This entry collects surface energy and mean nearest-neighbour distance of 17 films that contain oxygen, each obtained with rigid-ion Morse in LAMMPS 22 Jul 2025.

```
crystal,crystal structure,film,surface energy (J/m²),mean nearest-neighbour distance (Å)
NiO(001),rock salt,12.6 Å,1.1,2.0903
Mg4ZnO5(110),C2/m,5.6 Å,2.3,1.9601
Ba2MnO3(001),C2/c,12.7 Å,0.9,2.2558
MgSiO3(0001),R-3,9.1 Å,1.5,1.7890
SnO2(100),P4_2/nmc,14.4 Å,1.8,2.0078
MgZnO2(010),Cm,8.2 Å,1.3,1.9423
Al2O3(010),Pbcn,7.2 Å,3.1,1.7910
MgTi2O5(001),Cmcm,15.0 Å,1.4,1.8560
CuScO2(11-20),P6_3/mmc,6.5 Å,1.1,1.9167
Mg2ZnO3(010),C2/m,4.5 Å,2.0,2.0519
LiAlO2(11-20),R-3m,4.2 Å,2.7,1.8267
BaSrO2(11-20),P-6m2,3.6 Å,1.0,2.4266
ScAlO3(001),C2/m,19.2 Å,1.3,1.8853
Sc2O3(11-20),R-3,8.1 Å,1.6,2.0467
MnO(001),rock salt,6.7 Å,1.0,2.2184
SnSiO4(010),Cmmm,12.9 Å,1.9,1.8219
BaO(110),rock salt,5.9 Å,1.0,2.7193
```

Crystals with a larger mean nearest-neighbour distance mostly have a lower surface energy, though not without exception. Compare Mg2ZnO3(010) with ScAlO3(001): the mean nearest-neighbour distance is 2.0519 Å against 1.8853 Å, while the surface energy is 2.0 J/m² against 1.3 J/m², so the surface energy of Mg2ZnO3(010) is higher despite its larger mean nearest-neighbour distance.